# Band gaps across crystals that contain magnesium

We ran PBE+D3(BJ) calculations in Quantum ESPRESSO on 8 crystals that contain magnesium, and what you see in the table are the resulting band gaps. The mean atomic mass is set by the formula alone, and the calculations don't enter into it. It helps to remember that PBE+D3(BJ) usually gives band gaps smaller than those measured.

```
crystal,band gap (eV),mean atomic mass (u)
MgAlGaS4 (R3m),0.41,35.61
MgCuS2 (P-6m2),0.00,37.99
Mg2Zn2Br3Cl5 (P1),3.69,49.69
MgTe (rock salt),0.40,75.95
MgIn2Se4 (R-3m),0.40,81.40
MgIn3 (P4/mmm),0.00,92.19
MgIn3 (I4/mmm),0.00,92.19
Mg2PbI6 (R3m),2.46,113.02
```

The 3 crystals that contain indium have a mean band gap of 0.13 eV, and the rest have one of 1.39 eV. Mean atomic mass and band gap don't seem to be connected in any clear way for these crystals.